For 8 crystals that contain barium, the shear modulus and transverse speed of sound were calculated with PET-OMAD-S, using UPET 0.3.1, and are given in the following table.

```
crystal    structure  shear modulus (GPa)  transverse speed of sound (km/s)
BaSrAl8         C2/m                   21                               2.5
BaO        NiAs type                   28                               2.1
BaMo2PbO8        I-4                   21                               1.9
Ba2TiMoO6     P4/mmm                  100                               3.9
Ba4TeSe3       Pm-3m                   19                               1.9
BaPbF4        P4/mmm                   18                               1.7
BaH2            Pnma                   15                               1.9
Ba5Ge3H       I4/mcm                   11                               1.4
```

Crystals with a higher shear modulus tend to have a higher transverse speed of sound as well. A counterexample is provided by BaO and BaSrAl8. The shear modulus is 28 GPa for BaO and 21 GPa for BaSrAl8, so that of BaO is higher. The transverse speed of sound is 2.1 km/s for BaO and 2.5 km/s for BaSrAl8, so that of BaO is lower. A mean transverse speed of sound of 2.6 km/s is found for the 3 crystals that contain oxygen, and one of 1.9 km/s for the rest. Of all crystals listed, Ba2TiMoO6 has the highest transverse speed of sound (3.9 km/s) and Ba5Ge3H the lowest (1.4 km/s).